**Calculated net spin moment per atom and density of states near the Fermi level for crystals of space group C2/m**

Below you find the net spin moment per atom and density of states near the Fermi level of 11 crystals of space group C2/m. None of these values were measured. They were calculated with LDA in CP2K 2026.2. Keep in mind how the structures were prepared. They were relaxed earlier with PBEsol. The mean atomic mass is not a calculated result. It follows directly from the chemical formula.

| crystal | mean atomic mass (u) | net moment per atom (μB) | DOS within 0.2 eV of the Fermi level (states/eV per atom) |
|---|---|---|---|
| MnCrB8 | 19.34 | 0.05 | 0.195 |
| La2MnAlO6 | 45.57 | 0.40 | 0.171 |
| V2FeO6 | 28.19 | 0.44 | 0.495 |
| CoCu | 61.24 | 0.81 | 0.838 |
| Mn2ZnNi4Ge | 60.33 | 1.02 | 0.477 |
| Fe2Ni5 | 57.88 | 1.20 | 1.031 |
| Mn2Fe3 | 55.48 | 1.67 | 1.128 |
| Fe2Co4Ni | 58.02 | 1.77 | 0.966 |
| Fe3Ni2 | 56.98 | 1.81 | 0.995 |
| FeCo4 | 58.32 | 1.82 | 0.963 |
| Fe4Ni | 56.41 | 2.19 | 0.881 |

- The net spin moment per atom is largest for Fe4Ni. Its value is 2.19 μB. The net spin moment per atom is smallest for MnCrB8. Its value is 0.05 μB.
- A pattern appears when we sort by density of states near the Fermi level. As the density of states near the Fermi level becomes higher, the net spin moment per atom mostly becomes larger. Some crystals may break the pattern.
- Not every crystal follows this trend. Compare Fe2Ni5 with Fe4Ni. Fe2Ni5 has the higher density of states near the Fermi level of the two, 1.031 states/eV per atom against 0.881 states/eV per atom. Yet its net spin moment per atom is smaller, 1.20 μB against 2.19 μB.
- Some crystals contain iron. There are 7 of them. On average, their net spin moment per atom is 1.56 μB. For the others, the average is 0.57 μB.